The calculations covered 13 crystals of the WC type. They were done in VASP with r2SCAN. The table records the lattice parameter a, shear modulus and Debye temperature for each.

```
crystal	a (Å)	shear modulus (GPa)	elastic Debye temperature (K)
WN	2.85	187.6	523.2
TiN	2.89	171.3	881.5
MoC	2.91	252.5	816.3
TaN	2.94	256.4	616.0
NbN	2.97	226.9	783.9
CdAg	3.05	23.4	196.0
NbC	3.06	94.6	524.8
CdAu	3.13	18.0	146.1
VSe	3.31	98.7	497.4
TaP	3.32	132.2	453.4
NbP	3.33	119.5	564.9
TiSe	3.42	86.6	479.4
ZrSe	3.58	78.3	405.4
```

Of all the crystals, TiN reached the highest Debye temperature: 881.5 K. CdAu had the lowest Debye temperature: 146.1 K. A higher shear modulus generally went with a higher Debye temperature. This was a tendency, not a strict rule. Compare TaN with TiN. The shear modulus of TaN was 256.4 GPa, that of TiN was 171.3 GPa. The Debye temperature came to 616.0 K and 881.5 K. So the Debye temperature of TaN was lower, against the tendency. The 4 crystals that contain nitrogen had a mean Debye temperature of 701.1 K. The others averaged 453.7 K.